Below are the minimum optical phonon frequency, Young's modulus, formation energy and maximum zone-centre phonon frequency without LO shift of 17 crystals that contain scandium. All values come from calculations with PBEsol in VASP.

```json
[
  {"crystal": "Sc3AlPb", "structure": "Pm-3m", "min. optical phonon at Γ (cm⁻¹)": 25, "Young's modulus (GPa)": 76.72, "formation energy (eV/atom)": 0.07, "max. phonon at Γ, no LO shift (cm⁻¹)": 443.5},
  {"crystal": "ScFe2", "structure": "cubic Laves", "min. optical phonon at Γ (cm⁻¹)": 195, "Young's modulus (GPa)": 182.99, "formation energy (eV/atom)": -0.30, "max. phonon at Γ, no LO shift (cm⁻¹)": 344.1},
  {"crystal": "ScZn2Ni", "structure": "Heusler", "min. optical phonon at Γ (cm⁻¹)": 146, "Young's modulus (GPa)": 77.35, "formation energy (eV/atom)": -0.33, "max. phonon at Γ, no LO shift (cm⁻¹)": 287.8},
  {"crystal": "ScAlAs2", "structure": "P-4m2", "min. optical phonon at Γ (cm⁻¹)": 62, "Young's modulus (GPa)": 23.01, "formation energy (eV/atom)": -0.56, "max. phonon at Γ, no LO shift (cm⁻¹)": 333.4},
  {"crystal": "YScGa2N4", "structure": "R-3m", "min. optical phonon at Γ (cm⁻¹)": 85, "Young's modulus (GPa)": 196.36, "formation energy (eV/atom)": -0.99, "max. phonon at Γ, no LO shift (cm⁻¹)": 626.7},
  {"crystal": "ScPdSi", "structure": "P-62m", "min. optical phonon at Γ (cm⁻¹)": 91, "Young's modulus (GPa)": 186.51, "formation energy (eV/atom)": -1.04, "max. phonon at Γ, no LO shift (cm⁻¹)": 357.6},
  {"crystal": "Sc2GeTe", "structure": "R-3m", "min. optical phonon at Γ (cm⁻¹)": 127, "Young's modulus (GPa)": 105.23, "formation energy (eV/atom)": -1.07, "max. phonon at Γ, no LO shift (cm⁻¹)": 250.1},
  {"crystal": "Sc2AlInN4", "structure": "P3m1", "min. optical phonon at Γ (cm⁻¹)": 84, "Young's modulus (GPa)": 134.40, "formation energy (eV/atom)": -1.20, "max. phonon at Γ, no LO shift (cm⁻¹)": 719.2},
  {"crystal": "Sc3SnN", "structure": "Pm-3m", "min. optical phonon at Γ (cm⁻¹)": 153, "Young's modulus (GPa)": 202.49, "formation energy (eV/atom)": -1.31, "max. phonon at Γ, no LO shift (cm⁻¹)": 495.3},
  {"crystal": "YSc2InN4", "structure": "Pmm2", "min. optical phonon at Γ (cm⁻¹)": 103, "Young's modulus (GPa)": 306.01, "formation energy (eV/atom)": -1.43, "max. phonon at Γ, no LO shift (cm⁻¹)": 590.7},
  {"crystal": "YScAl2N4", "structure": "R3m", "min. optical phonon at Γ (cm⁻¹)": 130, "Young's modulus (GPa)": 334.35, "formation energy (eV/atom)": -1.51, "max. phonon at Γ, no LO shift (cm⁻¹)": 702.7},
  {"crystal": "Y2ScAlN4", "structure": "Cmmm", "min. optical phonon at Γ (cm⁻¹)": -214, "Young's modulus (GPa)": 294.84, "formation energy (eV/atom)": -1.55, "max. phonon at Γ, no LO shift (cm⁻¹)": 665.7},
  {"crystal": "Sc4CN3", "structure": "Pm-3m", "min. optical phonon at Γ (cm⁻¹)": 256, "Young's modulus (GPa)": 340.17, "formation energy (eV/atom)": -1.60, "max. phonon at Γ, no LO shift (cm⁻¹)": 535.7},
  {"crystal": "YSc2AlN4", "structure": "P4/mmm", "min. optical phonon at Γ (cm⁻¹)": -186, "Young's modulus (GPa)": 346.57, "formation energy (eV/atom)": -1.71, "max. phonon at Γ, no LO shift (cm⁻¹)": 775.4},
  {"crystal": "MgScGaO4", "structure": "Imma", "min. optical phonon at Γ (cm⁻¹)": 121, "Young's modulus (GPa)": 186.74, "formation energy (eV/atom)": -2.78, "max. phonon at Γ, no LO shift (cm⁻¹)": 651.9},
  {"crystal": "Sr2ScTaO6", "structure": "P4/mmm", "min. optical phonon at Γ (cm⁻¹)": -28, "Young's modulus (GPa)": 236.58, "formation energy (eV/atom)": -3.24, "max. phonon at Γ, no LO shift (cm⁻¹)": 800.6},
  {"crystal": "Lu2ScAlO6", "structure": "C2/m", "min. optical phonon at Γ (cm⁻¹)": -69, "Young's modulus (GPa)": 189.68, "formation energy (eV/atom)": -3.44, "max. phonon at Γ, no LO shift (cm⁻¹)": 723.9}
]
```

As a tendency, a higher formation energy goes with a lower Young's modulus. A few crystals may depart from it. Compare YScAl2N4 with Lu2ScAlO6: the formation energy is higher for YScAl2N4 (−1.51 eV/atom) than for Lu2ScAlO6 (−3.44 eV/atom), while the Young's modulus of YScAl2N4 (334.35 GPa) is higher than that of Lu2ScAlO6 (189.68 GPa). This is an exception to the tendency. The tendency is broken once more by YSc2InN4 and MgScGaO4. For YSc2InN4 we find a formation energy of −1.43 eV/atom, and for MgScGaO4 one of −2.78 eV/atom, so YSc2InN4 has the higher formation energy. Its Young's modulus, however, is 306.01 GPa and therefore higher than the 186.74 GPa found for MgScGaO4. The highest Young's modulus belongs to YSc2AlN4, at 346.57 GPa. The lowest Young's modulus belongs to ScAlAs2, at 23.01 GPa. Any negative frequency in this table is an imaginary frequency. It indicates that this form of the structure is not stable.